The table below lists the surface energy and electron affinity of 11 films with (010) faces. All values were calculated with r2SCAN in GPAW.

| crystal | crystal structure | film | surface energy (J/m²) | electron affinity (eV) |
|---|---|---|---|---|
| Al4Sb2AsP(010) | Cm | 8.3 Å | 0.66 | 4.13 |
| OsP2(010) | Pnnm | 14.7 Å | 1.99 | 4.84 |
| RuSb2(010) | Pnnm | 13.3 Å | 1.17 | 4.78 |
| Al4SbAs3(010) | Cm | 4.1 Å | 0.61 | 3.63 |
| CuAgS(010) | Pnma | 7.9 Å | 0.30 | 3.77 |
| TaNbAsP(010) | Pc | 14.5 Å | 1.98 | 3.95 |
| IrAs2(010) | P2_1/c | 12.2 Å | 1.49 | 4.96 |
| Au2O3(010) | Fdd2 | 9.6 Å | 1.40 | 6.28 |
| Nb2O5(010) | Pmmn | 19.3 Å | 0.81 | 4.45 |
| HgP4(010) | P2_1/c | 13.0 Å | 0.73 | 4.39 |
| Al2In3As3P2(010) | Cm | 6.2 Å | 0.78 | 4.64 |

The electron affinity ranges from 3.63 eV for Al4SbAs3(010) to 6.28 eV for Au2O3(010). As a general tendency, the surface energy and the electron affinity rise together: crystals whose surface energy is higher usually have a larger electron affinity. One exception is TaNbAsP(010) compared with Al2In3As3P2(010): its surface energy is higher, 1.98 J/m² against 0.78 J/m², but its electron affinity of 3.95 eV is smaller than the 4.64 eV of Al2In3As3P2(010).